This table collects 8 crystals that contain nickel together with their shear modulus, transverse speed of sound and formation energy. The values come from calculations with PET-OMat-S, run in UPET. The mean atomic mass is worked out from the formula, not from the calculations.

| crystal | shear modulus (GPa) | transverse speed of sound (km/s) | mean atomic mass (u) | formation energy (eV/atom) |
|---|---|---|---|---|
| Ni3CuSn2Bi (Cm) | 30.4 | 1.81 | 98 | −0.03 |
| In2Ni3Bi2 (C2/m) | 33.1 | 1.82 | 118 | −0.03 |
| Hf2NiRu (Immm) | 53.2 | 2.03 | 129 | −0.57 |
| NiSi (P2_13) | 39.7 | 2.51 | 43 | −0.40 |
| CoNi2Cu (P3m1) | 75.5 | 2.89 | 60 | 0.05 |
| GaNi9Ge2 (P-3m1) | 83.8 | 3.04 | 62 | −0.29 |
| Fe6CoNi (P4/mmm) | 76.7 | 3.07 | 57 | −0.01 |
| CoNiB (Aem2) | 106.3 | 3.60 | 43 | −0.25 |

There is a tendency here: a higher transverse speed of sound usually goes along with a higher shear modulus. Here is one case that does not fit: the transverse speed of sound is 2.51 km/s for NiSi and 2.03 km/s for Hf2NiRu, while the shear modulus is 39.7 GPa for NiSi and 53.2 GPa for Hf2NiRu, so NiSi has the lower shear modulus of the two. The highest transverse speed of sound belongs to CoNiB (3.60 km/s), and the lowest to Ni3CuSn2Bi (1.81 km/s). The crystals that contain cobalt, 3 in all, have a mean transverse speed of sound of 3.19 km/s, while the other crystals have a mean of 2.24 km/s.